# Table of minimum optical phonon frequency, elastic constant C11, maximum zone-centre phonon frequency without LO shift and formation energy for crystals of space group P4/mmm

We calculated the minimum optical phonon frequency, elastic constant C11, maximum zone-centre phonon frequency without LO shift and formation energy of 13 crystals of space group P4/mmm with PET-OMAD-S, using UPET. The results are listed below.

```
crystal     min. optical phonon at Γ (cm⁻¹)  C11 (GPa)  max. phonon at Γ, no LO shift (cm⁻¹)  formation energy (eV/atom)
WMo3                                 132.45      433.0                                 254.1                      -0.004
NbAlRh2                              127.63      338.1                                 329.6                      -0.765
AlCuPt2                               97.99      306.0                                 259.7                      -0.709
TiTaMo2                              113.84      258.2                                 278.8                      -0.105
Cu2AgPd                              118.85      203.1                                 223.5                      -0.031
Mg2GePBr3                            -96.66      107.9                                 235.5                      -0.894
Mg2CdSbCl3                          -119.99       88.2                                 293.1                      -1.032
Y2InPdPb4                             43.82       75.1                                 158.0                      -0.417
Cs2AuPCl6                           -145.59       74.3                                 280.4                      -1.089
Cs2AuPBr6                            -74.05       68.7                                 215.8                      -0.984
Cs2InAuCl6                            32.35       67.5                                 285.9                      -1.300
Cs2InAuBr6                            21.30       61.4                                 195.6                      -1.173
LiAgSe                               -73.86       39.8                                 288.7                      -0.386
```

WMo3 has the highest elastic constant C11 in the table, 433.0 GPa, and LiAgSe has the lowest elastic constant C11, 39.8 GPa. Crystals with a higher elastic constant C11 mostly have a higher minimum optical phonon frequency as well. Mg2GePBr3 and Cs2InAuCl6 run counter to this tendency. The elastic constant C11 of Mg2GePBr3 (107.9 GPa) exceeds that of Cs2InAuCl6 (67.5 GPa), whereas the minimum optical phonon frequency of Mg2GePBr3 (-96.66 cm⁻¹) is lower than that of Cs2InAuCl6 (32.35 cm⁻¹). Read a negative phonon frequency in this table as an imaginary one. An imaginary frequency means that this form of the structure is not stable.